The following table summarizes calculated surface energy and mean nearest-neighbour distance for 10 films with (11-20) faces. The calculations employed PBEsol as implemented in the unnamed code.

| crystal | crystal structure | film | surface energy (J/m²) | mean nearest-neighbour distance (Å) |
|---|---|---|---|---|
| ZrHf(11-20) | WC type | 9.5 Å | 1.92 | 3.002 |
| AuPt(11-20) | WC type | 6.9 Å | 1.70 | 2.652 |
| Al4GaSb5(11-20) | R3m | 4.3 Å | 0.52 | 2.613 |
| Al2SbP(11-20) | R3m | 10.3 Å | 0.64 | 2.425 |
| Re3N(11-20) | P-6m2 | 8.4 Å | 4.06 | 2.192 |
| SrZrO2(11-20) | R3m | 7.3 Å | 0.49 | 2.086 |
| HfWN2(11-20) | P-6m2 | 4.4 Å | 2.83 | 2.084 |
| ScInO3(11-20) | R3c | 10.8 Å | 1.42 | 2.045 |
| Li2SnN2(11-20) | P-3m1 | 6.5 Å | 1.48 | 2.034 |
| GaAlN2(11-20) | R3m | 4.7 Å | 2.26 | 1.836 |

The mean nearest-neighbour distance ranges from 1.836 Å for GaAlN2(11-20) to 3.002 Å for ZrHf(11-20). Within this table, no clear relation between the mean nearest-neighbour distance and the surface energy is apparent.